We calculated maximum atomic spin moment and gap between filled and empty levels for 15 point defects in crystals that contain aluminium with HSE06 in VASP, and the results are collected in the table below. The geometries were taken as relaxed with r2SCAN, a different method from the one used for these results.

| crystal | crystal structure | defect | max. spin moment of an atom (μB) | gap between filled and empty levels (eV) |
|---|---|---|---|---|
| AlGaAsP | Pmm2 | Ga-on-As antisite, cell of 32 atoms | 0.001 | 0.10 |
| Al2GaInS6 | R3 | Cd-doped, cell of 30 atoms | 0.102 | 0.00 |
| AlCuO2 | P6_3/mmc | Cd-doped, cell of 32 atoms | 0.188 | 0.41 |
| Al5In2As4P3 | R3m | Sn-doped, cell of 42 atoms | 0.225 | 0.23 |
| TiAl2O5 | Cmcm | Cd-doped, cell of 48 atoms | 0.231 | 1.06 |
| Al5GaN6 | P31m | C-doped, cell of 36 atoms | 0.321 | 0.00 |
| Al5InN6 | P31m | Zn-doped, cell of 36 atoms | 0.404 | 0.78 |
| InAlN2 | P3m1 | N interstitial, cell of 37 atoms | 0.415 | 1.25 |
| AlN | wurtzite | Na-doped, cell of 48 atoms | 0.474 | 0.18 |
| ScAl5N6 | R3 | Al vacancy (site 2 of 3), cell of 23 atoms | 0.556 | 0.00 |
| Al2Ga3InN6 | Pm | Ga vacancy (site 1 of 3), cell of 23 atoms | 0.564 | 1.27 |
| Al2O3 | R-3 | Al vacancy (site 3 of 3), cell of 39 atoms | 0.649 | 1.30 |
| LaAlO3 | R-3c | Cu-doped, cell of 70 atoms | 1.050 | 2.70 |
| Cr4AlCuSe8 | F-43m | Cu-on-Se antisite (next to 3 Cr and 1 Cu), cell of 28 atoms | 3.473 | 0.00 |
| AlGaPN | Pmn2_1 | 25% Mn | 3.927 | 0.00 |

Knowing the maximum atomic spin moment of a crystal here tells you little about its gap between filled and empty levels. Look at the Al vacancy in ScAl5N6 and the Ga vacancy in Al2Ga3InN6: with maximum atomic spin moment at 0.556 μB and 0.564 μB they are close, yet the gap between filled and empty levels is 0.00 eV for one and 1.27 eV for the other. The 4 crystals that contain oxygen have a mean gap between filled and empty levels of 1.37 eV, against 0.35 eV for the rest.